We calculated the density, density of states near the Fermi level and mean nearest-neighbour distance of 15 crystals of space group P-3m1 with PBE, running the calculations in GPAW 26.7.0. The table gathers the results. The mean atomic mass in the table is not a result of the calculations. It follows directly from the chemical formula.

| crystal | density (g/cm³) | DOS within 0.2 eV of the Fermi level (states/eV per atom) | mean nearest-neighbour distance (Å) | mean atomic mass (u) |
|---|---|---|---|---|
| AlGa | 4.5 | 0.40 | 2.89 | 48.35 |
| ScNbTe2 | 7.1 | 0.49 | 2.86 | 98.27 |
| SrSi2Sn2 | 4.6 | 0.26 | 2.82 | 76.24 |
| BaSrSi4 | 3.8 | 0.26 | 2.71 | 56.22 |
| BaCaSi4 | 3.4 | 0.25 | 2.68 | 48.29 |
| NiCuSn2 | 8.2 | 0.41 | 2.60 | 89.91 |
| LiGa2AgSi2 | 4.8 | 0.23 | 2.60 | 51.74 |
| Al6CuPt2 | 6.6 | 0.34 | 2.55 | 68.40 |
| VMnAs2 | 6.7 | 0.74 | 2.50 | 63.93 |
| LiCuSi2B2 | 3.3 | 0.16 | 2.22 | 24.71 |
| TiNb2C3 | 6.9 | 0.34 | 2.21 | 44.95 |
| HfMo2N3 | 10.7 | 0.53 | 2.21 | 68.74 |
| Nb2MoN3 | 8.5 | 0.57 | 2.18 | 53.96 |
| TiV2C3 | 5.5 | 0.45 | 2.10 | 30.96 |
| MgCu2N2 | 5.6 | 0.68 | 2.04 | 35.88 |

Of all the crystals listed, HfMo2N3 has the highest density and LiCuSi2B2 the lowest density, with 10.7 g/cm³ and 3.3 g/cm³. Sort the rows by density of states near the Fermi level and the density mostly climbs along with it, so a higher density of states near the Fermi level usually means a higher density. MgCu2N2 and NiCuSn2 run against this tendency. MgCu2N2 has the higher density of states near the Fermi level of the two (0.68 states/eV per atom and 0.41 states/eV per atom), while its density is lower (5.6 g/cm³ and 8.2 g/cm³). A second case worth looking at involves TiV2C3 and TiNb2C3. Here TiV2C3 has the higher density of states near the Fermi level, with 0.45 states/eV per atom against 0.34 states/eV per atom for TiNb2C3. Its density, however, is lower, at 5.5 g/cm³ compared with 6.9 g/cm³ for TiNb2C3. Averaged over the 5 crystals that contain silicon, the density is 4.0 g/cm³, compared with 7.0 g/cm³ for the remaining crystals.